### Bulk modulus, minimum direct gap, Poisson's ratio and density for a set of crystals of space group R3m that contain nitrogen

The table below lists the bulk modulus, minimum direct gap, Poisson's ratio and density of 17 crystals of space group R3m that contain nitrogen, all of which were calculated with PBEsol in VASP.

```
crystal      bulk modulus (GPa)  minimum direct gap (eV)  Poisson's ratio  density (g/cm³)
AgNO3                        43                    2.043            0.442            4.696
YGaN2                       129                    1.409            0.415            5.311
YInN2                       122                    0.833            0.369            5.767
ScInN2                      142                    1.333            0.354            5.256
CuTeCN                       42                    1.562            0.350            3.950
BaSrNF                       55                    1.511            0.313            5.202
Y2ScGaN4                    186                    1.300            0.312            5.895
Ga3In2N5                    160                    0.174            0.301            6.509
MgSiN2                      159                    1.520            0.282            3.076
GaBN2                       246                    3.311            0.269            5.264
ZrSi3GeSnN8                 221                    0.998            0.260            5.528
Y2ScAlN4                    192                    1.052            0.252            5.284
AlN                         202                    4.087            0.252            3.248
ScAl2InN4                   223                    2.368            0.241            5.538
Sc2AlGaN4                   225                    1.367            0.241            5.016
Sc2AlInN4                   213                    1.526            0.238            5.513
ScAl2GaN4                   239                    2.216            0.229            5.007
```

On the whole, crystals with a higher Poisson's ratio tend to have a lower bulk modulus, although the trend is not without exceptions. This tendency does not hold everywhere. GaBN2 has a higher Poisson's ratio than Sc2AlInN4 (0.269 against 0.238), yet its bulk modulus of 246 GPa is higher than the 213 GPa of Sc2AlInN4. If we group together the 6 crystals that contain aluminium, their mean Poisson's ratio comes to 0.242, while the other crystals average 0.333. The Poisson's ratio ranges from 0.229 for ScAl2GaN4 up to 0.442 for AgNO3.